### Calculated mean nearest-neighbour distance, minimum direct gap and density of crystals that contain lithium

This table holds the mean nearest-neighbour distance, minimum direct gap and density of 8 crystals that contain lithium. All values were computed in GPAW at the PBEsol level.

```
crystal	mean nearest-neighbour distance (Å)	minimum direct gap (eV)	density (g/cm³)
Li3AuS2 (Ibam)	2.41	1.867	4.614
LiNbCl6 (R-3)	2.38	2.164	2.838
LiBr (wurtzite)	2.53	4.782	2.894
LiI (wurtzite)	2.75	4.296	3.451
LiScCo4Se8 (F-43m)	2.39	0.556	5.761
NaLiBi2O6 (R3)	2.11	0.737	7.169
Cs2LiInCl4 (P4mm)	2.87	3.224	3.223
LiIn2CuSe4 (I-4)	2.47	0.456	5.135
```

On the whole, the density falls as the minimum direct gap rises: where the minimum direct gap is larger, the density tends to be lower. LiI and LiNbCl6 go the other way. Although the minimum direct gap of LiI is larger (4.296 eV versus 2.164 eV), its density of 3.451 g/cm³ is higher than the 2.838 g/cm³ found for LiNbCl6.